**Results for crystals of space group P4_2/mmc that contain palladium: volume per atom, lattice parameter c and density**

Listed here are volume per atom, lattice parameter c and density for 7 crystals of space group P4_2/mmc that contain palladium. They were obtained from calculations with VASP 6.6.1 at the PBEsol level. Mean atomic masses in the table are derived from the formulae, not from the calculations.

| crystal | mean atomic mass (u) | volume per atom (Å³) | c (Å) | density (g/cm³) |
|---|---|---|---|---|
| PdSe | 92.7 | 21.397 | 6.385 | 7.2 |
| PdS | 69.2 | 18.377 | 6.089 | 6.3 |
| TlAuPd2 | 153.5 | 16.887 | 6.050 | 15.1 |
| InAuPd2 | 131.2 | 16.366 | 5.988 | 13.3 |
| MgAuPd2 | 108.5 | 15.593 | 6.037 | 11.6 |
| GaAuPd2 | 119.9 | 15.085 | 5.712 | 13.2 |
| PdO | 61.2 | 12.286 | 5.341 | 8.3 |

Of the crystals listed, PdSe has the largest lattice parameter c, at 6.385 Å, and PdO the smallest, at 5.341 Å. A larger lattice parameter c mostly goes with a larger volume per atom in this set. MgAuPd2 and InAuPd2 do not follow this tendency. MgAuPd2 has the larger lattice parameter c (6.037 Å against 5.988 Å), but its volume per atom (15.593 Å³) is smaller than that of InAuPd2 (16.366 Å³). Along GaAuPd2 5.712 Å, InAuPd2 5.988 Å, TlAuPd2 6.050 Å, the lattice parameter c grows from one member to the next.